Crystals of space group P3m1: calculated formation energy, elastic constant C33 and Poisson's ratio

Table 1 gives calculated values of formation energy, elastic constant C33 and Poisson's ratio for 14 crystals of space group P3m1. The calculations used PET-OMat-S and were run in UPET.

| crystal | formation energy (eV/atom) | C33 (GPa) | Poisson's ratio |
|---|---|---|---|
| Ge11Pb5 | 0.2157 | 84.4 | 0.282 |
| MnFe2Co7 | 0.0466 | 175.7 | 0.117 |
| AlBAs2 | 0.0024 | 238.4 | 0.201 |
| CdSnP2 | -0.0378 | 98.7 | 0.312 |
| GeSn2Te2Se | -0.2637 | 31.4 | 0.265 |
| TaNbCrMoC2 | -0.2999 | 385.2 | 0.304 |
| Cd5HgTe4Se2 | -0.4366 | 63.9 | 0.336 |
| MgCd5Te4Se2 | -0.5736 | 62.6 | 0.340 |
| Y2MgAu2Sn | -0.6958 | 72.3 | 0.347 |
| ZrNb2Mo3N6 | -0.6975 | 376.8 | 0.386 |
| MgCd2HgS4 | -0.7064 | 84.4 | 0.354 |
| Zn2BeSe2S | -0.7172 | 135.4 | 0.287 |
| HfMoN2 | -0.8945 | 570.4 | 0.271 |
| Mg4Se3S | -1.2913 | 69.2 | 0.350 |

No systematic trend links the elastic constant C33 to the Poisson's ratio in this set. The 3 crystals that contain molybdenum have a mean elastic constant C33 of 444.1 GPa. The remaining crystals average 101.5 GPa. The elastic constant C33 ranges from 31.4 GPa for GeSn2Te2Se to 570.4 GPa for HfMoN2.